# Calculated effective electron mass, minimum direct gap and effective hole mass of crystals that contain nitrogen

Listed here are 8 crystals that contain nitrogen together with their effective electron mass, minimum direct gap and effective hole mass, which were computed with GLLB-SC using GPAW. Before these calculations, all structures were relaxed with LDA.

```
crystal,structure,electron mass (mₑ),minimum direct gap (eV),hole mass (mₑ)
ScN,P6_3/mmc,0.45,2.5,0.447
GaN,wurtzite,0.20,3.4,0.405
HfSi5N8,I-4,0.48,5.9,2.207
ScAl5N6,R3,0.34,6.4,0.870
Ga3AlN4,P3m1,0.24,4.0,0.542
ZrSi5N8,I-4,0.47,5.8,2.407
Si2N2O,Cmc2_1,0.48,8.2,2.672
Ge2SiN4,P2_1/m,0.34,5.0,1.736
```

The minimum direct gap and the effective hole mass tend to rise together: where the minimum direct gap is larger, the effective hole mass is mostly larger too. ScAl5N6 and ZrSi5N8 go against this: ScAl5N6 has the larger minimum direct gap of the two (6.4 eV against 5.8 eV), yet its effective hole mass is smaller (0.870 mₑ against 2.407 mₑ). For the 4 crystals that contain silicon, the mean minimum direct gap comes to 6.2 eV, and for the others to 4.1 eV.